# Degrees of spin polarisation near the Fermi level: values for crystals of space group P-6m2

The following entries cover 7 crystals of space group P-6m2. Their degrees of spin polarisation near the Fermi level are calculated values, obtained with LDA in GPAW with local orbitals. The calculations start from structures relaxed beforehand with rev-vdW-DF2. Mean atomic masses are derived from the formulae, not from the calculations.

| crystal | mean atomic mass (u) | degree of spin polarisation (%) |
|---|---|---|
| TaFeTe4 | 124.5 | 16.8 |
| TaReSe2S2 | 98.2 | 7.1 |
| TaFeSe4 | 92.1 | 17.1 |
| ReWS4 | 83.0 | 12.9 |
| NbFeSe4 | 77.4 | 16.6 |
| ReMoS4 | 68.4 | 11.5 |
| TaFeS4 | 60.8 | 14.1 |

The values give no sign of a systematic link between the mean atomic mass and the degree of spin polarisation near the Fermi level. Descending a group in one element gives the series TaFeS4 14.1 %, TaFeSe4 17.1 %, TaFeTe4 16.8 %, yet the degree of spin polarisation near the Fermi level follows no single direction. No crystal in the table exceeds the degree of spin polarisation near the Fermi level of TaFeSe4, which is 17.1 %, and none falls below that of TaReSe2S2, which is 7.1 %.